This table holds calculated values for 7 crystals that contain nitrogen. It gives their formation energy and bulk modulus. vdW-DF-cx in SIESTA 5.4.2 was used.

```
crystal         formation energy (eV/atom)  bulk modulus (GPa)
BN (wurtzite)                       −1.605              379.65
HfWN2 (P-6m2)                       −1.194              313.24
HfMoN2 (P-6m2)                      −1.253              306.93
InB3N4 (P-43m)                      −0.560              267.98
ScInN2 (R-3m)                       −1.218              189.39
ZnGeN2 (R3m)                        −0.337              156.71
Al2PN (R3m)                         −0.782              108.26
```

The bulk modulus is highest for BN (379.65 GPa) and lowest for Al2PN (108.26 GPa). Crystals with a higher formation energy mostly have a lower bulk modulus. One exception is HfWN2. It has a higher formation energy than HfMoN2 (−1.194 eV/atom against −1.253 eV/atom), but a higher bulk modulus (313.24 GPa against 306.93 GPa).